We calculated the maximum shift of a host atom and maximum gap near the Fermi level of 14 point defects in crystals that contain tantalum with r2SCAN, running the calculations in VASP. The table gathers the results.

<table>
<tr><th>crystal</th><th>crystal structure</th><th>defect</th><th>max. shift of a host atom (Å)</th><th>max. gap near the Fermi level (eV)</th></tr>
<tr><td>LuScTa2O8</td><td>C2</td><td>Lu interstitial, cell of 25 atoms</td><td>0.4</td><td>2.9</td></tr>
<tr><td>NaTaN2</td><td>R-3m</td><td>N vacancy, cell of 27 atoms</td><td>0.2</td><td>1.6</td></tr>
<tr><td>Ta2O5</td><td>Cmmm</td><td>Au interstitial, cell of 29 atoms</td><td>0.5</td><td>2.2</td></tr>
<tr><td>K2TaNbO6</td><td>Amm2</td><td>O interstitial, cell of 31 atoms</td><td>0.7</td><td>2.4</td></tr>
<tr><td>TaNb3Al4O16</td><td>Immm</td><td>Al vacancy (site 1 of 2), cell of 23 atoms</td><td>0.4</td><td>1.8</td></tr>
<tr><td>YScTa2O8</td><td>P2</td><td>O vacancy (next to 1 Sc, 1 Ta and 1 Y), cell of 23 atoms</td><td>0.1</td><td>3.1</td></tr>
<tr><td>KTaO3</td><td>cubic perovskite</td><td>Ta vacancy, cell of 34 atoms</td><td>0.2</td><td>2.2</td></tr>
<tr><td>TaCu3Se4</td><td>P-43m</td><td>Ta vacancy, cell of 31 atoms</td><td>0.1</td><td>1.2</td></tr>
<tr><td>Y2TaNbO8</td><td>C2</td><td>Nb-on-Y antisite (site 2 of 2), cell of 24 atoms</td><td>0.1</td><td>2.8</td></tr>
<tr><td>Rb3TaO8</td><td>I-42m</td><td>Rb vacancy (12-fold site), cell of 23 atoms</td><td>0.1</td><td>3.8</td></tr>
<tr><td>YTaSi2O8</td><td>I-4</td><td>Si vacancy (site 1 of 2), cell of 23 atoms</td><td>0.2</td><td>2.2</td></tr>
<tr><td>TaCu3S4</td><td>P-43m</td><td>F interstitial, cell of 33 atoms</td><td>0.1</td><td>2.1</td></tr>
<tr><td>Na2TaNbO6</td><td>C2</td><td>Nb interstitial, cell of 31 atoms</td><td>2.7</td><td>2.6</td></tr>
<tr><td>La2TaNbO8</td><td>P2</td><td>Ta interstitial, cell of 25 atoms</td><td>0.3</td><td>2.5</td></tr>
</table>

Plotting maximum shift of a host atom against maximum gap near the Fermi level for these crystals would give no clear trend. For maximum gap near the Fermi level, the table runs from 1.2 eV for the Ta vacancy in TaCu3Se4 up to 3.8 eV for the Rb vacancy in Rb3TaO8.